Crystals that contain potassium compared by effective electron mass and Young's modulus

The table covers 13 crystals that contain potassium. Each row gives effective electron mass and Young's modulus as calculated with PBE, using CP2K.

| crystal | structure | electron mass (mₑ) | Young's modulus (GPa) |
|---|---|---|---|
| KLaTeS | R3m | 0.57 | 45.72 |
| KAsS2 | R-3m | 0.22 | 72.43 |
| KTlI2 | P-3m1 | 0.38 | 13.82 |
| KLuS2 | R-3m | 0.51 | 74.49 |
| K2MgZnF6 | Fm-3m | 0.53 | 92.81 |
| KTlBr2 | P-3m1 | 0.41 | 16.71 |
| K2PtC2 | P-3m1 | 0.26 | 47.71 |
| K2TaNbO6 | Fm-3m | 0.40 | 294.05 |
| KYC4 | C2/m | 0.75 | 50.07 |
| KYS2 | R-3m | 0.56 | 70.81 |
| K4SnS4 | P-43m | 0.42 | 19.12 |
| KTlCl2 | P-3m1 | 0.47 | 19.50 |
| RbKCd2F6 | Fm-3m | 0.45 | 57.72 |

The Young's modulus tells you little about the effective electron mass here. The two show no clear link in this table. Take KTlCl2 0.47 mₑ, KTlBr2 0.41 mₑ, KTlI2 0.38 mₑ: one element moves down its group, and each step lowers the effective electron mass. KYC4 has the largest effective electron mass in the table, 0.75 mₑ, and KAsS2 the smallest, 0.22 mₑ.